## Calculated substitution energy and density of states near the Fermi level of cadmium-doped crystals

Calculated substitution energy and density of states near the Fermi level for 10 cadmium-doped crystals are given in the table. The calculations used PBEsol as implemented in Quantum ESPRESSO.

| crystal | crystal structure | defect | substitution energy (eV) | DOS within 0.4 eV of the Fermi level (states/eV per atom) |
|---|---|---|---|---|
| Ga4Sb3P | P-43m | Cd-doped, cell of 32 atoms | 0.6 | 0.2 |
| TaNbAl6 | Cmmm | Cd-doped, cell of 32 atoms | 1.0 | 0.2 |
| Mg2WB6 | P6/mmm | Cd-doped, cell of 36 atoms | 2.2 | 0.2 |
| Ag5Au | P-3m1 | Cd-doped, cell of 24 atoms | −0.3 | 0.3 |
| HgPd | P4/mmm | Cd-doped, cell of 32 atoms | −0.4 | 0.3 |
| MgPd5P | P4/mmm | Cd-doped, cell of 28 atoms | 1.0 | 0.3 |
| Ga4SiPb | R3m | Cd-doped, cell of 24 atoms | −0.1 | 0.4 |
| Pd2Si | I4/mmm | Cd-doped, +1.5% biaxial strain in the (001) plane, cell of 24 atoms | 2.1 | 0.5 |
| Ti6AuIr | Pm-3 | Cd-doped, cell of 32 atoms | 1.6 | 1.2 |
| Rh | fcc | Cd-doped, cell of 27 atoms | 0.7 | 1.4 |

I see no clear relation between the substitution energy and the density of states near the Fermi level in this table. The defects are neutral, and their energies refer to atoms exchanged with the pure elements.